Calculated net spin moment per atom outside the frozen 4f shells and band gap on the k-point mesh are given here for 6 crystals of four elements. The method is r2SCAN, and the program is VASP. Relaxation of the structures was done separately, with PBE+U. Gaps under 0.1 eV are given as zero.

| crystal | structure | net moment per atom, without frozen 4f (μB) | gap on the k-point mesh (eV) |
|---|---|---|---|
| BaTm2MnO5 | I4/mcm | 0.000 | 2.6 |
| BaHoFe2O5 | Pmma | 0.001 | 0.5 |
| CaHoV2O6 | Pc | 0.300 | 0.3 |
| SrSmNi2O5 | Pmma | 0.332 | 0.0 |
| Ba2ErNi4O8 | Cmmm | 0.445 | 0.0 |
| SrHoMn2O6 | Pmn2_1 | 0.700 | 0.0 |

The band gap on the k-point mesh and the net spin moment per atom outside the frozen 4f shells tend to move in opposite directions in this table. At 0.700 μB, SrHoMn2O6 has the largest net spin moment per atom outside the frozen 4f shells in the table. At the other end stands BaTm2MnO5, with 0.000 μB.